The table below gives the formation energy and lattice parameter a of 9 crystals of space group I-4m2 that contain carbon, calculated with LDA in CP2K.

```
crystal  formation energy (eV/atom)  a (Å)
Si5C                         0.2423   3.54
Si2SnC3                      0.1984   3.20
Si3GeC2                      0.1726   3.23
Si9C                         0.1748   3.65
Si4C                         0.2581   3.48
Ti2CO2                      -1.9360   3.24
Si2PbC3                      0.4257   3.23
Ti4CN                       -1.1740   4.12
Si2CO2                      -1.7171   2.92
```

Within this set of crystals, the formation energy cannot be read off from the lattice parameter a. Compare Si2SnC3 and Ti2CO2: the lattice parameter a differs little (3.20 Å against 3.24 Å), while the formation energy differs markedly (0.1984 eV/atom against -1.9360 eV/atom). The lattice parameter a ranges from 2.92 Å for Si2CO2 to 4.12 Å for Ti4CN.